### Minimum direct gaps of crystals of space group P4_2/mnm

The minimum direct gaps shown here were obtained from LAK calculations in VASP for 6 crystals of space group P4_2/mnm. The crystal structures used here had been relaxed beforehand with PBEsol. No calculation was needed for the mean atomic mass, as it was obtained from the formula of each crystal.

```
crystal  mean atomic mass (u)  minimum direct gap (eV)
TiO2                    26.62                      2.4
ZnO                     40.69                      1.4
ZrO2                    41.07                      4.2
SnO2                    50.24                      2.1
CdO                     64.20                      0.3
HfO2                    70.16                      4.7
```

No clear relation between mean atomic mass and minimum direct gap could be seen in this table. HfO2 had the largest minimum direct gap of all the crystals, 4.7 eV, whereas the minimum direct gap of CdO was the smallest, 0.3 eV.